Density and minimum optical phonon frequency across a set of crystals that contain magnesium

Below, 12 crystals that contain magnesium are compared by their density and minimum optical phonon frequency, each calculated with PBEsol as implemented in VASP.

\begin{tabular}{lrr}
\hline
crystal & density (g/cm³) & min. optical phonon at Γ (cm⁻¹) \\
\hline
MgCd5Se6 (P3m1) & 5.3 & 16.9 \\
KMgBO3 (P6\_3/mmc) & 3.1 & 123.3 \\
SrMg2Tl (P4/mmm) & 4.9 & 66.7 \\
MgZnSe2 (P6\_3mc) & 4.2 & 34.0 \\
MgZn (Fd-3m) & 4.3 & 105.8 \\
MgPbS2 (R3m) & 4.4 & 28.2 \\
Mg5HgO6 (P4/mmm) & 5.5 & -132.0 \\
Mg2ZnCdSe4 (C2/m) & 5.5 & 51.1 \\
MgPt (P2\_13) & 11.5 & 44.3 \\
Mg2ZnCdO4 (P4mm) & 5.7 & 92.4 \\
Mg3HgS4 (P-4m2) & 3.6 & 38.2 \\
MgCuP (Pnma) & 4.5 & 73.8 \\
\hline
\end{tabular}

No obvious connection between the density and the minimum optical phonon frequency emerges from these values. The minimum optical phonon frequency spans from -132.0 cm⁻¹ for Mg5HgO6 up to 123.3 cm⁻¹ for KMgBO3. Negative values in the phonon frequencies should be read as imaginary frequencies. Where they appear, the structure is not stable in this form.